Set: 9 point defects in crystals that contain phosphorus. Quantities: distance to the site's neighbours and maximum gap near the Fermi level. Source: PBE calculations in VASP 6.6.1.

| crystal | crystal structure | defect | mean distance to neighbours (Å) | max. gap near the Fermi level (eV) |
|---|---|---|---|---|
| Li5PCl2 | P2/m | Na-doped, cell of 32 atoms | 2.738 | 1.7 |
| GaP | I-4m2 | As-doped, +2.4% biaxial strain in the (001) plane, cell of 32 atoms | 2.477 | 1.1 |
| Al2InAsP2 | Cm | 25% Se | 2.655 | 0.5 |
| InAgPCl | Cm | 11.1% Mg, +4.5% biaxial strain in the (10-10) plane | 2.532 | 0.6 |
| AlGaInBP4 | Pm | Cd-doped, cell of 32 atoms | 2.468 | 0.3 |
| Ga4AsP3 | Cm | 8.33% Si | 2.392 | 0.9 |
| AlGa5As2P4 | P3m1 | Pb-doped, cell of 36 atoms | 2.687 | 0.4 |
| Li3PSe4 | I-42m | Pb-doped, cell of 32 atoms | 2.930 | 0.8 |
| Al5As4P | R3m | Ge-doped, cell of 30 atoms | 2.553 | 1.1 |

The maximum gap near the Fermi level gives no useful guide to the distance to the site's neighbours for these crystals. Top of the range in distance to the site's neighbours: Pb-doped Li3PSe4, 2.930 Å. Bottom: Ga4AsP3 with 8.33% Si, 2.392 Å.